For 9 crystals of space group P6_3mc, the volume per atom, density and band gap were calculated with r2SCAN using VASP 6.6.1, and the results are collected in the following table. The mean atomic mass follows from the chemical formula alone and is not a result of the calculations.

| crystal | volume per atom (Å³) | density (g/cm³) | mean atomic mass (u) | band gap (eV) |
|---|---|---|---|---|
| LaAuGe | 23.872 | 9.472 | 136 | 0.000 |
| In2BN3 | 12.431 | 6.289 | 47 | 0.685 |
| NbC | 14.049 | 6.200 | 52 | 0.000 |
| WSiC2 | 11.659 | 8.401 | 59 | 0.000 |
| Ga4SbAs3 | 24.227 | 5.358 | 78 | 0.495 |
| CaGe2 | 23.482 | 4.369 | 62 | 0.000 |
| Ga4SbN3 | 14.998 | 6.126 | 55 | 0.000 |
| Ga4SbP3 | 22.153 | 4.625 | 62 | 0.863 |
| Na6ZnS4 | 21.277 | 2.352 | 30 | 2.769 |

Ga4SbAs3 has the largest volume per atom in the table, 24.227 Å³, and WSiC2 the smallest volume per atom, 11.659 Å³. On the whole, a higher mean atomic mass goes with a larger volume per atom in this table.

An exception to the tendency is found in WSiC2 and Na6ZnS4, where the mean atomic mass is higher for WSiC2 (59 u versus 30 u) while the volume per atom of WSiC2 is smaller (11.659 Å³ versus 21.277 Å³). Each step of the series Ga4SbN3 14.998 Å³, Ga4SbP3 22.153 Å³, Ga4SbAs3 24.227 Å³, in which one element is exchanged for the next heavier member of its group, brings a rise in volume per atom.